Listed below are 9 point defects in crystals that contain silicon with their outward shift of the neighbours and maximum shift of a host atom, as obtained from GFN1-xTB calculations in tblite 0.8.0.

| crystal | crystal structure | defect | mean outward shift of neighbours (Å) | max. shift of a host atom (Å) |
|---|---|---|---|---|
| Si5Sn | P-3m1 | Si vacancy (site 2 of 5), cell of 35 atoms | −0.46 | 1.7 |
| Si5SnC6 | Cm | C vacancy (site 5 of 6), cell of 23 atoms | −0.11 | 0.3 |
| Si2Ge3Sn | Imm2 | Sn-on-Ge antisite (next to 2 Si and 2 Sn), cell of 30 atoms | 0.16 | 0.2 |
| Si11Ge2Sn3 | R3m | Sn-on-Si antisite (site 11 of 11), cell of 48 atoms | 0.19 | 0.2 |
| Si4SnC5 | R3m | Sn-on-Si antisite (site 4 of 4), cell of 40 atoms | 0.18 | 0.2 |
| Si2GeSn | P3m1 | Ge-on-Si antisite (next to 1 Ge and 3 Si), cell of 36 atoms | 0.05 | 0.1 |
| SiGe | Imm2 | Si-on-Ge antisite (next to 2 Ge and 2 Si), −1% biaxial strain in the (001) plane, cell of 32 atoms | −0.04 | 0.0 |
| SiGeSn2 | P-4m2 | Si-on-Ge antisite, cell of 32 atoms | −0.03 | 0.0 |
| SiGe5 | Cm | Ge-on-Si antisite, +1.5% biaxial strain in the (11-20) plane, cell of 24 atoms | 0.03 | 0.0 |

From these values, no systematic dependence of the maximum shift of a host atom on the outward shift of the neighbours can be identified. Of the crystals listed, 6 contain germanium. Their mean outward shift of the neighbours is 0.06 Å, against −0.13 Å for the remaining entries.